### Survey of band gaps in crystals that contain selenium

Using Quantum ESPRESSO with PBEsol, we computed the band gaps for a set of 12 crystals that contain selenium, listed in the table that follows. The geometries used here come from an earlier relaxation with r2SCAN. The mean atomic mass listed for each crystal is fixed by its formula and is not an outcome of the calculations.

```
crystal      structure  band gap (eV)  mean atomic mass (u)
SnSe         rock salt          0.000                  98.8
Cu2GeSe3          Imm2          0.000                  72.8
KAg3Se2           C2/m          0.000                  86.8
Cd8TeSe3S4        P3m1          0.000                  87.0
Zr3HfSe4S4          C2          0.163                  74.7
KTlAg6Se4           Cm          0.305                 100.5
Pb2SeS            R-3m          0.311                 131.4
Zn2Cd3Te4Se      I-4m2          0.567                 105.7
K2SeBr6          Fm-3m          1.538                  70.7
Sc2PbB2Se7         R32          1.839                  72.6
Y2Se3             R-3c          1.901                  82.9
Sr4Se3S          Pm-3m          2.180                  77.4
```

There is no clear link between the band gap and the mean atomic mass in these results. KTlAg6Se4 and Pb2SeS have nearly the same band gap (0.305 eV and 0.311 eV), but their values of mean atomic mass differ clearly: 100.5 u against 131.4 u.